## Calculated minimum direct gap and formation energy, crystals that contain tantalum

We calculate minimum direct gap and formation energy for 10 crystals that contain tantalum with PBE, running Quantum ESPRESSO 7.5, and list the results below. Mean atomic mass needs no calculation. The formula fixes it.

<table>
<tr><th>crystal</th><th>structure</th><th>minimum direct gap (eV)</th><th>mean atomic mass (u)</th><th>formation energy (eV/atom)</th></tr>
<tr><td>K2TaNbO6</td><td>P-31c</td><td>3.80</td><td>44.8</td><td>-2.580</td></tr>
<tr><td>LaTiTaO6</td><td>P312</td><td>3.58</td><td>51.5</td><td>-3.169</td></tr>
<tr><td>TaNbAg2O6</td><td>C2</td><td>1.52</td><td>58.6</td><td>-1.937</td></tr>
<tr><td>Ba2ScTaS6</td><td>R-3</td><td>0.80</td><td>69.3</td><td>-1.713</td></tr>
<tr><td>TaBiSe4</td><td>C2/c</td><td>0.85</td><td>117.6</td><td>-0.480</td></tr>
<tr><td>KLiTa2O6</td><td>R32</td><td>2.60</td><td>50.4</td><td>-2.616</td></tr>
<tr><td>Li2TaOF5</td><td>P3_1</td><td>4.86</td><td>34.0</td><td>-3.113</td></tr>
<tr><td>YTaO4</td><td>I-4m2</td><td>3.09</td><td>55.6</td><td>-3.209</td></tr>
<tr><td>Cs2TaNbO6</td><td>P4/mmm</td><td>1.40</td><td>63.6</td><td>-2.316</td></tr>
<tr><td>Li2TaNbO6</td><td>C2</td><td>3.94</td><td>38.4</td><td>-2.589</td></tr>
</table>

- We see a general tendency for a larger minimum direct gap to go with a lower formation energy.
- Not every pair follows the pattern. For Li2TaNbO6 and YTaO4, the minimum direct gaps are 3.94 eV and 3.09 eV, so Li2TaNbO6 has the larger minimum direct gap, yet the formation energies are -2.589 eV/atom and -3.209 eV/atom, and the formation energy of Li2TaNbO6 is the higher one.
- Likewise, the comparison of K2TaNbO6 with KLiTa2O6 runs against the tendency. K2TaNbO6 has the larger minimum direct gap, 3.80 eV compared with 2.60 eV, but its formation energy of -2.580 eV/atom is higher than the -2.616 eV/atom we compute for KLiTa2O6.